Elastic constant C13, maximum zone-centre phonon frequency without LO shift and elastic constant C12 in crystals of space group I4/mmm

For 17 crystals of space group I4/mmm, the elastic constant C13, maximum zone-centre phonon frequency without LO shift and elastic constant C12 given below were obtained from SevenNet-l3i5 calculations performed in SevenNet 0.13.0.

| crystal | C13 (GPa) | max. phonon at Γ, no LO shift (cm⁻¹) | C12 (GPa) |
|---|---|---|---|
| CoIrRu2 | 251 | 198 | 261.7 |
| Pt2BC2 | 169 | 1237 | 219.1 |
| Zr2HfN3 | 133 | 497 | 216.6 |
| Fe2CoNi | 183 | 270 | 188.2 |
| Co2NiAg | 145 | 265 | 179.3 |
| Zr3C2N | 121 | 571 | 172.8 |
| Al2Co2Pt | 170 | 341 | 155.4 |
| CeGa2Ir2 | 102 | 240 | 104.2 |
| YSc2AlN4 | 115 | 557 | 93.0 |
| YSc2GaN4 | 128 | 510 | 92.8 |
| Mg4CdO5 | 101 | 614 | 83.4 |
| ZrPb3 | 39 | 88 | 80.1 |
| Mg5Zn2O7 | 103 | 551 | 70.7 |
| Sc2Pb3O5F2 | 42 | 633 | 62.0 |
| Sr2Ti2P2OF2 | 48 | 432 | 52.9 |
| Pb3SeS2 | 19 | 175 | 50.4 |
| Li4CuF5 | 48 | 476 | 49.3 |

For the majority of entries, a higher elastic constant C13 is accompanied by a higher elastic constant C12. The tendency does not hold for Al2Co2Pt relative to Zr2HfN3: with 170 GPa against 133 GPa, Al2Co2Pt has the higher elastic constant C13, but its elastic constant C12 of 155.4 GPa is lower than that of Zr2HfN3, 216.6 GPa. A similar departure occurs for Sr2Ti2P2OF2 and ZrPb3. Although Sr2Ti2P2OF2 has the higher elastic constant C13 (48 GPa, compared with 39 GPa for ZrPb3), the elastic constant C12 of Sr2Ti2P2OF2 is lower, at 52.9 GPa against 80.1 GPa. For the 4 crystals that contain cobalt, the elastic constant C13 averages 187 GPa. The other crystals average 90 GPa. With 251 GPa, CoIrRu2 shows the highest elastic constant C13 of the crystals listed, whereas Pb3SeS2 shows the lowest elastic constant C13, 19 GPa.